Here we compare mean nearest-neighbour distance and band gap for 8 crystals that contain oxygen. The values come from calculations with PBE, run in CP2K. The mean atomic mass is not a calculated result. It follows from the formula. Keep in mind that PBE band gaps usually come out smaller than measured band gaps.

| crystal | structure | mean nearest-neighbour distance (Å) | mean atomic mass (u) | band gap (eV) |
|---|---|---|---|---|
| ZrWO5 | Pmn2_1 | 1.90 | 50.7 | 1.389 |
| LuMnCoO4 | R3m | 1.99 | 50.4 | 0.000 |
| HfGe2SnO8 | C222 | 1.96 | 47.5 | 1.633 |
| LaLuAl2O6 | P4/mmm | 2.02 | 46.4 | 3.100 |
| LiZr2AsO6 | P4/mmm | 2.21 | 36.0 | 0.425 |
| MgZrAl2O6 | P4/mmm | 1.97 | 26.5 | 1.967 |
| K3LiCr2O8 | P-3m1 | 1.94 | 25.4 | 2.761 |
| MgO | zinc blende | 2.02 | 20.2 | 3.128 |

As a rule, a larger band gap goes with a lower mean atomic mass. Some crystals may not follow it. Not every crystal fits. HfGe2SnO8 has a larger band gap than LiZr2AsO6 (1.633 eV against 0.425 eV), but a higher mean atomic mass (47.5 u against 36.0 u).